## Calculated maximum atomic spin moments for crystals of space group Pmm2

I calculated the maximum atomic spin moments of 8 crystals of space group Pmm2 with r2SCAN. The program used was GPAW. The results are collected in the table. The mean atomic mass follows from the formula alone. No calculation was needed for it.

```
crystal,max. spin moment of an atom (μB),mean atomic mass (u)
InNi3Cu3Sn,0.47,75
Cr2TlBiO6,2.09,61
TaFePb2O6,4.08,75
Hf2TiVO8,1.02,49
Fe2NiPt,3.16,91
InNi3Pd3Sn,1.07,91
InNi3Au3Sn,0.68,125
Co7Ni,1.94,59
```

There is no obvious pattern linking the mean atomic mass to the maximum atomic spin moment in these data.